**Calculated density of states near the Fermi level and change in volume per atom of point defects in crystals that contain mercury**

This table covers 10 point defects in crystals that contain mercury. For each one it gives the density of states near the Fermi level and change in volume per atom. We calculated these with PBE, using VASP 6.6.1.

```
crystal   crystal structure                      defect  DOS within 0.4 eV of the Fermi level (states/eV per atom)  change in volume (%)
Mg6HgSn              P4/mmm  Ga-doped, cell of 32 atoms                                                      0.399                -0.994
Ag5Hg                  P3m1                     2.5% Au                                                      0.243                -0.051
InHg                   R-3m                      25% Zn                                                      0.426                -4.625
Hg4Pt                 Im-3m                      25% Mg                                                      0.209                -3.504
BaHg              CsCl type  Cd-doped, cell of 32 atoms                                                      0.797                 0.236
RbHg4As3             P4/mmm                    16.7% Se                                                      0.348                 5.292
NaLiHg                P-6m2  In-doped, cell of 36 atoms                                                      0.448                 0.908
LiMgHgPd              F-43m  Au-doped, cell of 32 atoms                                                      0.342                -0.775
HgPt2Se3              P-3m1                    16.7% Sb                                                      0.208                 0.727
MgHgPtSi             P6_3mc  Zn-doped, cell of 32 atoms                                                      0.348                -1.146
```

For these crystals, the density of states near the Fermi level does not follow the change in volume per atom in any clear way. 3 crystals in the table contain platinum. Their mean density of states near the Fermi level is 0.255 states/eV per atom. The other crystals have a mean density of states near the Fermi level of 0.429 states/eV per atom.